## Calculated mean nearest-neighbour distance, Fermi velocity and density of states near the Fermi level of crystals of three elements

Calculated values of the mean nearest-neighbour distance, Fermi velocity and density of states near the Fermi level for 11 crystals of three elements are summarized below. The calculations used PBE as implemented in VASP 6.6.1.

| crystal | mean nearest-neighbour distance (Å) | mean Fermi velocity (×10⁵ m/s) | DOS within 0.2 eV of the Fermi level (states/eV per atom) |
|---|---|---|---|
| HfTiSi (half-Heusler) | 2.71 | 1.677 | 2.4 |
| AlNiCu (half-Heusler) | 2.42 | 6.932 | 0.5 |
| CuAuGe2 (P-3m1) | 2.58 | 9.904 | 0.4 |
| Ta2CuW (P4/mmm) | 2.76 | 3.063 | 0.9 |
| Nb2GeC (R-3m) | 2.35 | 5.118 | 0.6 |
| In2PCl (R-3m) | 2.87 | 5.180 | 0.4 |
| SiGe2Pb (R3m) | 2.51 | 6.048 | 0.2 |
| GaAuTe2 (C2/m) | 2.91 | 8.120 | 0.5 |
| VMoN2 (P-3m1) | 2.11 | 4.798 | 0.5 |
| AlIr2W (Heusler) | 2.69 | 2.567 | 1.4 |
| Fe2CoAg (Pmmm) | 2.48 | 3.126 | 0.7 |

The values of the mean nearest-neighbour distance span a range between VMoN2, at 2.11 Å, and GaAuTe2, at 2.91 Å. The mean nearest-neighbour distance does not follow the density of states near the Fermi level in any evident way here.